## Minimum optical phonon frequency and shear modulus of crystals that contain antimony

Here we look at 11 crystals that contain antimony. The table shows their minimum optical phonon frequency and shear modulus. We calculated these values with LDA, using SIESTA.

| crystal | structure | min. optical phonon at Γ (cm⁻¹) | shear modulus (GPa) |
|---|---|---|---|
| Zn2SbBr | R3m | 29 | 10.6 |
| BiSbSe3 | C2/m | -50 | 20.0 |
| AlIn2Sb2P | I-4m2 | 50 | 28.4 |
| Sb2Te2Se | R3m | 58 | 30.1 |
| BSb | P-6m2 | -177 | 31.5 |
| Al2SbAs | R3m | 59 | 35.1 |
| Ca4SbPO | I4mm | 98 | 41.5 |
| InBSbN | R3m | 82 | 50.2 |
| Ca2MgSbN | P4/mmm | 91 | 61.4 |
| Zr4CoIr3Sb4 | P-43m | 102 | 79.9 |
| TaFeSb | half-Heusler | 189 | 100.4 |

The minimum optical phonon frequency is highest for TaFeSb. Its value is 189 cm⁻¹. The minimum optical phonon frequency is lowest for BSb. Its value is -177 cm⁻¹. The minimum optical phonon frequency and the shear modulus tend to move together. Where the minimum optical phonon frequency is higher, the shear modulus is usually higher too. A few crystals may not follow this. The trend has exceptions, and Zn2SbBr and BSb are one example. Zn2SbBr has a higher minimum optical phonon frequency than BSb (29 cm⁻¹ versus -177 cm⁻¹). Still, the shear modulus of Zn2SbBr is lower (10.6 GPa versus 31.5 GPa).

Look at the signs of the phonon frequencies in this table. A negative value here stands for an imaginary frequency. An imaginary frequency means that the structure is not stable in this form.